The table below lists the minimum direct gap, effective hole mass and volume per atom of 10 crystals that contain copper, all calculated with r2SCAN in the unnamed plane-wave code.

```
crystal,structure,minimum direct gap (eV),hole mass (mₑ),volume per atom (Å³)
Zn2AlCuS4,I-42m,2.2,0.8,18.96
Cu5BrCl4,I4/mmm,1.7,0.9,17.04
Al3CuP2S2,P-4m2,1.5,0.8,19.44
CdCu2SiSeS3,Cm,1.2,0.5,19.86
Ga3CuP2S2,P-4m2,1.1,0.4,19.44
Al2CuAgTe4,I-42m,1.0,0.3,28.96
CuSiAsS,R3m,0.6,0.4,19.02
Ga2CuPSe2,I-4m2,0.6,0.2,21.27
Cu2AgPSe4,I-42m,0.5,0.2,21.76
AlCuSeS,R3m,0.5,0.4,20.21
```

Here volume per atom and effective hole mass pull in opposite directions. Where the volume per atom is larger, the effective hole mass is usually smaller. CdCu2SiSeS3 and CuSiAsS go against this trend. CdCu2SiSeS3 has the larger volume per atom (19.86 Å³ against 19.02 Å³), yet its effective hole mass is larger, at 0.5 mₑ against 0.4 mₑ. Al2CuAgTe4 has the largest volume per atom in the table, at 28.96 Å³, and Cu5BrCl4 the smallest, at 17.04 Å³.